Films with (11-20) faces: mean nearest-neighbour distance and surface energy

The following 10 films with (11-20) faces were calculated with MACE-MPA-0+D3(BJ) in MACE 0.3.16, and the table gives their mean nearest-neighbour distance and surface energy.

```
crystal,crystal structure,film,mean nearest-neighbour distance (Å),surface energy (J/m²)
ZnTe(11-20),wurtzite,8.7 Å,2.616,0.360
GaIn4As5(11-20),R3m,8.5 Å,2.583,0.645
La2SO2(11-20),P-3m1,8.0 Å,2.427,1.160
ZnHgSeS(11-20),P3m1,6.2 Å,2.392,0.418
MgZnO2(11-20),R-3m,4.6 Å,2.084,2.250
LaGaO3(11-20),R-3c,5.5 Å,2.010,1.235
ZnO(11-20),wurtzite,8.2 Å,1.948,1.259
ZnCdO2(11-20),R3m,3.4 Å,1.929,0.804
LiNbO3(11-20),R3c,10.3 Å,1.901,1.304
ZnSiN2(11-20),P3m1,9.2 Å,1.769,1.389
```

In general, the surface energy is lower where the mean nearest-neighbour distance is larger. The relation is a tendency, not a rule. The tendency does not hold for MgZnO2(11-20) compared with ZnCdO2(11-20). With a larger mean nearest-neighbour distance (2.084 Å, against 1.929 Å for ZnCdO2(11-20)), MgZnO2(11-20) has a higher surface energy, 2.250 J/m² against 0.804 J/m². The mean nearest-neighbour distance ranges from 1.769 Å for ZnSiN2(11-20) to 2.616 Å for ZnTe(11-20).